Volume per atom, band gap and density for a set of crystals of space group Pm that contain lead

This section collects volume per atom, band gap and density for 7 crystals of space group Pm that contain lead. The values are results of PBEsol calculations carried out with VASP.

| crystal | volume per atom (Å³) | band gap (eV) | density (g/cm³) |
|---|---|---|---|
| ZrNb2Pb3O9 | 13.59 | 0.00 | 8.49 |
| Hg2Pb6Se5S3 | 26.99 | 0.72 | 8.21 |
| Mg2In2HgPb | 24.01 | 0.00 | 7.91 |
| Cd2Pb6Se5S3 | 25.80 | 0.41 | 7.88 |
| Zn2Pb6Se5S3 | 26.47 | 0.50 | 7.31 |
| Ge3PbTe4 | 28.34 | 0.45 | 6.85 |
| SiGe2Sn4Pb | 30.20 | 0.00 | 5.88 |

When the crystals are compared pairwise, the one with the higher density mostly has the smaller volume per atom. An exception is found in Hg2Pb6Se5S3 and Cd2Pb6Se5S3. The density is 8.21 g/cm³ for Hg2Pb6Se5S3 and 7.88 g/cm³ for Cd2Pb6Se5S3, so Hg2Pb6Se5S3 has the higher density, while its volume per atom, 26.99 Å³, is larger than that of Cd2Pb6Se5S3, 25.80 Å³.

Hg2Pb6Se5S3 is denser than Cd2Pb6Se5S3 even though its volume per atom is larger. The reason is that its atoms are heavier on average, at 133.5 u against 122.4 u, and density is the mean atomic mass divided by the volume per atom. Of all entries, ZrNb2Pb3O9 shows the smallest volume per atom, 13.59 Å³, and SiGe2Sn4Pb the largest, 30.20 Å³.